The density of states near the Fermi level and density shown below were not measured but calculated, with PBEsol in VASP 6.6.1, for 20 crystals that contain indium.

```
crystal             DOS within 0.2 eV of the Fermi level (states/eV per atom)  density (g/cm³)
InRe6GeC2 (P4/mmm)                                                        1.0             16.2
LaInPt4 (F-43m)                                                           0.5             15.4
In2Au (P4/mmm)                                                            0.3             10.4
InCuAg2 (I-4m2)                                                           0.3             10.0
CrInCuRu (P4mm)                                                           1.1              9.3
In2CuAg (P3m1)                                                            0.4              8.7
In3Ni2Ag (Cmmm)                                                           0.5              8.6
In4Pd (C2/m)                                                              0.4              8.3
In3CuAg (P3m1)                                                            0.4              8.3
In2Cu (Amm2)                                                              0.4              7.6
V2In3As3 (R32)                                                            0.5              7.3
InCuSO (R3m)                                                              0.3              6.4
GaInSe2 (P4/mmm)                                                          0.4              6.3
In2AsN (P-4m2)                                                            0.2              6.3
LiIn2Sn (Heusler)                                                         0.6              6.1
GaInAsN (Pmm2)                                                            0.2              6.1
YAl2InAs4 (P4/mmm)                                                        0.3              5.5
CaLiIn2 (F-43m)                                                           0.5              5.0
Al2In2SbAs5 (R3m)                                                         0.3              4.8
TiAlInP3 (P3m1)                                                           0.5              3.5
```

If we compare the density of states near the Fermi level with the density, no clear pattern appears in these data. It is worth remembering that such calculations say nothing about whether each of these crystals can be produced, and a few of them exist only on paper.